Mean nearest-neighbour distance, Fermi velocity and lattice parameter c of crystals of the WC type

The mean nearest-neighbour distance, Fermi velocity and lattice parameter c given here for 18 crystals of the WC type are calculated values, obtained with LDA in SIESTA 5.4.2.

```
crystal,mean nearest-neighbour distance (Å),mean Fermi velocity (×10⁵ m/s),c (Å)
SiC,2.07,10.8,2.5448
CrN,1.99,3.6,2.5580
GaN,2.15,4.9,2.6555
MoC,2.17,5.8,2.7971
MoN,2.16,6.4,2.8160
TaC,2.24,3.9,2.8384
WN,2.17,7.4,2.8648
SnC,2.44,8.3,3.0282
MoP,2.43,6.5,3.1637
WP,2.44,7.0,3.1770
TiSe,2.57,2.2,3.3624
LiRh,2.61,4.5,4.2676
IrRu,2.64,5.7,4.2754
TiAl,2.81,3.0,4.5930
MgCd,2.96,11.2,4.6721
AuPt,2.77,7.4,4.7540
AlSb,3.08,12.5,4.9204
SnSb,3.31,12.3,5.5865
```

The largest mean nearest-neighbour distance in the table is found for SnSb (3.31 Å), the smallest for CrN (1.99 Å). Crystals with a larger lattice parameter c tend to have a larger mean nearest-neighbour distance as well. An exception is formed by CrN and SiC: CrN has the larger lattice parameter c (2.5580 Å against 2.5448 Å), yet its mean nearest-neighbour distance is smaller (1.99 Å against 2.07 Å). A steady rise of the mean nearest-neighbour distance is found along the series CrN 1.99 Å, MoN 2.16 Å, WN 2.17 Å, where only one element changes down a group.